We start with a table of 9 crystals that contain oxygen. Its columns show the formation energy and Poisson's ratio, each calculated with MACE at the MACE-MPA-0 level.

```
crystal            formation energy (eV/atom)  Poisson's ratio
In3Ag5O4 (C2/m)                         -0.33             0.41
CdPdO2 (P4/mmm)                         -0.65             0.39
MgZn2CdO4 (Amm2)                        -1.72             0.37
Hf8BN3O4 (R-3m)                         -2.04             0.32
Ba2ZrNbO6 (Fm-3m)                       -3.13             0.28
ZrHf2NbO8 (C222)                        -3.37             0.37
Sr2HfTiO6 (C2/m)                        -3.41             0.30
ZrO2 (Pbca)                             -3.49             0.33
Lu2Hf2O7 (Fd-3m)                        -3.73             0.27
```

- The formation energy and the Poisson's ratio tend to rise together in this table, although not without exception.
- Compare Ba2ZrNbO6 with ZrO2. Although Ba2ZrNbO6 has the higher formation energy of the two (-3.13 eV/atom and -3.49 eV/atom), its Poisson's ratio of 0.28 is lower than the 0.33 of ZrO2.
- Comparing Hf8BN3O4 with ZrHf2NbO8 gives another counter-example. Of the two, Hf8BN3O4 has the higher formation energy, -2.04 eV/atom rather than -3.37 eV/atom, and yet the Poisson's ratio of Hf8BN3O4, 0.32, is lower than the 0.37 found for ZrHf2NbO8.